### Crystals that contain silicon: longitudinal speed of sound, minimum optical phonon frequency and maximum zone-centre phonon frequency without LO shift

The table below lists the longitudinal speed of sound, minimum optical phonon frequency and maximum zone-centre phonon frequency without LO shift of 16 crystals that contain silicon, all calculated with PET-OMat-S in UPET.

| crystal | structure | longitudinal speed of sound (km/s) | min. optical phonon at Γ (cm⁻¹) | max. phonon at Γ, no LO shift (cm⁻¹) |
|---|---|---|---|---|
| Si3Bi4 | P-43m | 2.914 | 45.0 | 322.77 |
| Ti3Co3SiGe2 | P-6 | 6.390 | 45.8 | 405.08 |
| Si5Ge6Sn | Pm | 5.518 | 46.4 | 390.84 |
| Li2La2Si2Pb | Cmc2_1 | 4.181 | 47.8 | 430.04 |
| Si3Sn | R3m | 5.864 | 74.8 | 457.17 |
| TiTaSiGe | Cm | 5.068 | 94.7 | 398.26 |
| Co2PtSi6 | Immm | 5.985 | 96.6 | 395.96 |
| ZrSi5N8 | R-3m | 10.589 | 102.6 | 907.81 |
| MoSiGe | Fdd2 | 6.173 | 121.0 | 363.58 |
| Co2RuSi6 | I4/mmm | 6.705 | 121.7 | 367.20 |
| Ru2SiGe | P2_1 | 5.611 | 122.2 | 409.06 |
| GaNi6Si2 | P-62m | 6.054 | 123.5 | 385.79 |
| TiNiSi | P-62m | 7.062 | 129.6 | 420.13 |
| TiNi6Si4 | P-6m2 | 6.552 | 130.5 | 442.05 |
| ZrTi2VSi6Ge2 | C2 | 7.164 | 138.2 | 385.39 |
| ZrTi3Si4 | Pm | 7.544 | 159.4 | 427.54 |

Of the crystals listed, ZrSi5N8 has the highest longitudinal speed of sound (10.589 km/s) and Si3Bi4 the lowest (2.914 km/s). There is a tendency, rather than a strict rule, for a higher longitudinal speed of sound to accompany a higher minimum optical phonon frequency. The trend does not hold for Ti3Co3SiGe2 and Ru2SiGe. Although the longitudinal speed of sound of Ti3Co3SiGe2 is higher (6.390 km/s against 5.611 km/s), its minimum optical phonon frequency of 45.8 cm⁻¹ is lower than the 122.2 cm⁻¹ of Ru2SiGe. Compare also ZrSi5N8 with TiNi6Si4. Of the two, ZrSi5N8 has the higher longitudinal speed of sound, 10.589 km/s as opposed to 6.552 km/s, and yet the lower minimum optical phonon frequency, 102.6 cm⁻¹ as opposed to 130.5 cm⁻¹. The 3 crystals that contain zirconium have a mean longitudinal speed of sound of 8.432 km/s, the others a mean of 5.698 km/s. The longitudinal speed of sound hardly separates Si5Ge6Sn (5.518 km/s) from Ru2SiGe (5.611 km/s). The minimum optical phonon frequency, by contrast, does: 46.4 cm⁻¹ against 122.2 cm⁻¹. A word of caution: calculations like these cannot establish that every crystal listed can be made, and some exist only on paper.